# Computed net spin moment per atom and mean nearest-neighbour distance for films that contain manganese

What follows are the calculated net spin moment per atom and mean nearest-neighbour distance of 18 films that contain manganese. The method was PBE, and the program was VASP 6.6.1.

```
crystal          crystal structure                     film  net moment per atom (μB)  mean nearest-neighbour distance (Å)
MnO(110)                 rock salt                    9.4 Å                       2.4                                2.132
MnCdS2(11-20)                  R3m                    4.1 Å                       1.2                                2.374
MnP(001)                      Pnma                    5.9 Å                       1.0                                2.280
MnCrTe2(11-20)               P-3m1                    4.2 Å                       2.0                                2.735
MnFe4(111)                       –   8 Å, Mn at the surface                       2.8                                2.427
Mn2FeSn(100)                  Ama2                    8.6 Å                       2.2                                2.582
Mn3Bi2As(10-10)                  –  11 Å, As at the surface                       1.8                                2.743
MnRuP2(010)                 Pmc2_1                    6.1 Å                       0.3                                2.238
LaMn2Si2(101)               I4/mmm                    3.8 Å                       1.2                                2.497
Mn3Cu2O5(001)                    –  11 Å, Cu at the surface                       1.3                                2.029
MnNi2Si(110)               Heusler                    4.0 Å                       1.1                                2.396
MnNi(110)                   P4/mmm                    6.1 Å                       2.2                                2.481
MnFe2(001)                    Fmmm                   12.1 Å                       1.8                                2.419
KMnP(100)                   P4/nmm                    5.7 Å                       0.8                                2.584
MnNiSb(110)           half-Heusler                    4.2 Å                       1.3                                2.433
MnFe2CoNi2(001)               P2/m                    6.1 Å                       2.0                                2.434
MnCuSe2(11-20)                R-3m                    5.6 Å                       1.0                                2.512
MnBiSb3(110)                     –   8 Å, Bi at the surface                       0.7                                2.738
```

Sorting the crystals by net spin moment per atom does not sort them by mean nearest-neighbour distance in any recognisable way.